Mean nearest-neighbour distance and surface energy across films with (010) faces, computed values

The table below lists the mean nearest-neighbour distance and surface energy of 8 films with (010) faces, all calculated with EAM in LAMMPS.

| crystal | crystal structure | film | mean nearest-neighbour distance (Å) | surface energy (J/m²) |
|---|---|---|---|---|
| Fe2Co(010) | Fmmm | 4.0 Å | 2.4345 | 1.68 |
| Al3Ni(010) | C2/m | 5.6 Å | 2.5656 | 1.38 |
| TiTa3(010) | Cmmm | 7.0 Å | 2.8100 | 1.81 |
| W2Mo(010) | Fmmm | 4.5 Å | 2.6934 | 2.42 |
| AgAu2(010) | Immm | 10.2 Å | 2.7972 | 1.03 |
| WMo(010) | Cmmm | 4.4 Å | 2.6842 | 2.37 |
| Al3Ag(010) | C2/m | 7.4 Å | 2.7741 | 1.10 |
| Al2Ni(010) | P2_1/m | 4.2 Å | 2.5210 | 1.51 |

Taken side by side, the mean nearest-neighbour distance and the surface energy of these crystals scatter without a clear pattern.